We report the maximum gap near the Fermi level and substitution energy of 10 point defects in crystals that contain silicon, calculated at the PBEsol level with VASP.

| crystal | crystal structure | defect | max. gap near the Fermi level (eV) | substitution energy (eV) |
|---|---|---|---|---|
| Si3CO8 | C2 | Al-doped, cell of 48 atoms | 5.7 | 2.162 |
| SiO2 | P1 | Ga-doped, cell of 24 atoms | 5.3 | 5.815 |
| TiSiO4 | P2 | Nb-doped, cell of 36 atoms | 3.8 | 2.474 |
| Si2SnO6 | C2 | P-doped, cell of 36 atoms | 1.1 | 6.104 |
| K2Ag2SiGeO6 | C2 | Hg-doped, cell of 36 atoms | 1.0 | 0.878 |
| SiGe3O8 | C2/m | Bi-doped, cell of 36 atoms | 0.9 | 4.767 |
| HfSiC2 | R3m | Ga-doped, cell of 48 atoms | 0.7 | 1.556 |
| Si3Ge5 | Cm | As-doped, cell of 32 atoms | 0.3 | 0.556 |
| Mg2Si | antifluorite | Ca-doped, cell of 24 atoms | 0.3 | -0.280 |
| Si7Ge | Cm | Co-doped, cell of 32 atoms | 0.2 | 1.436 |

The data show a tendency for substitution energy to be higher where maximum gap near the Fermi level is larger. An exception is Al-doped Si3CO8, whose maximum gap near the Fermi level of 5.7 eV exceeds that of P-doped Si2SnO6 (1.1 eV), yet whose substitution energy (2.162 eV) is lower than that of P-doped Si2SnO6 (6.104 eV). All defects are neutral, and their energies refer to atoms exchanged with the pure elements.